Calculated values of outward shift of the neighbours, defect formation energy and maximum shift of a host atom are given for 9 germanium vacancies. All calculations were carried out in SevenNet at the SevenNet-0+D3(BJ) level.

| crystal | crystal structure | defect | mean outward shift of neighbours (Å) | defect formation energy (eV) | max. shift of a host atom (Å) |
|---|---|---|---|---|---|
| SiGeO4 | P2_1/c | Ge vacancy, cell of 35 atoms | 0.07 | 12.02 | 0.15 |
| GeO2 | P3_221 | Ge vacancy, cell of 26 atoms | −0.27 | 11.81 | 0.57 |
| ZrHfGe2O8 | I-4 | Ge vacancy (site 1 of 2), cell of 23 atoms | 0.14 | 11.45 | 0.16 |
| SiGe3N4O2 | P1 | Ge vacancy (site 1 of 3), cell of 29 atoms | −0.02 | 9.75 | 0.20 |
| Si2GeN4 | P2_1/m | Ge vacancy, cell of 27 atoms | 0.03 | 9.10 | 0.11 |
| Si3Ge3N8 | Pm | Ge vacancy (site 3 of 3), cell of 27 atoms | −0.01 | 9.00 | 0.14 |
| Si2Ge3SnN8 | Pm | Ge vacancy (site 2 of 3), cell of 27 atoms | 0.01 | 8.75 | 0.16 |
| Ge3N4 | P6_3/m | Ge vacancy, cell of 27 atoms | −0.08 | 8.30 | 0.18 |
| SiGe | Cm | Ge vacancy (site 3 of 4), −2% biaxial strain in the (11-20) plane, cell of 31 atoms | −0.33 | 1.06 | 0.39 |

Of all entries, the Ge vacancy in GeO2 has the largest maximum shift of a host atom, at 0.57 Å, and the Ge vacancy in Si2GeN4 the smallest, at 0.11 Å. Crystals with a larger outward shift of the neighbours tend to have a smaller maximum shift of a host atom. Against this tendency, the maximum shift of a host atom of the Ge vacancy in ZrHfGe2O8 (0.16 Å) is larger than that of the Ge vacancy in Si3Ge3N8 (0.14 Å), even though the outward shift of the neighbours of the Ge vacancy in ZrHfGe2O8 (0.14 Å) is larger than that of the Ge vacancy in Si3Ge3N8 (−0.01 Å). Only neutral defects are included, and their energies are taken relative to the pure elements with which atoms are exchanged.